# Calculated change in volume per atom, distance to the site's neighbours and density of states near the Fermi level of point defects in crystals that contain indium

The 8 point defects in crystals that contain indium in the table were treated with r2SCAN+D3(BJ) in VASP, and their change in volume per atom, distance to the site's neighbours and density of states near the Fermi level are given as calculated.

| crystal | crystal structure | defect | change in volume (%) | mean distance to neighbours (Å) | DOS within 0.4 eV of the Fermi level (states/eV per atom) |
|---|---|---|---|---|---|
| Mg2In | P-62m | 16.7% Au | -4.0 | 3.03 | 0.33 |
| In3Sb2P | P3m1 | 25% Ge | -3.4 | 2.66 | 0.21 |
| In2Sb2Te5Se | Cm | 20% Bi | -1.2 | 3.09 | 0.33 |
| GaIn2SeS3 | P3m1 | Cd-doped, cell of 28 atoms | -0.9 | 2.70 | 0.32 |
| Al5InAs6 | P-3m1 | Ge-doped, cell of 36 atoms | 0.2 | 2.65 | 0.24 |
| GaIn5As3N3 | P31m | Sb-doped, cell of 36 atoms | 1.3 | 2.67 | 0.19 |
| InBSbN | P3m1 | 25% Si, −1.2% biaxial strain in the (0001) plane | 4.0 | 1.94 | 0.15 |
| AlInAs2 | P-3m1 | 25% Sn | 7.5 | 3.09 | 0.29 |

The distance to the site's neighbours is 2.70 Å for Cd-doped GaIn2SeS3 and 2.67 Å for Sb-doped GaIn5As3N3, nearly equal, whereas the density of states near the Fermi level is clearly different at 0.32 states/eV per atom and 0.19 states/eV per atom respectively. Ordered by distance to the site's neighbours, the crystals fall roughly into the same order of density of states near the Fermi level. The trend does not hold for Sb-doped GaIn5As3N3 relative to Ge-doped Al5InAs6. The distance to the site's neighbours is larger for Sb-doped GaIn5As3N3 (2.67 Å) than for Ge-doped Al5InAs6 (2.65 Å), while the density of states near the Fermi level is lower for Sb-doped GaIn5As3N3 (0.19 states/eV per atom) than for Ge-doped Al5InAs6 (0.24 states/eV per atom).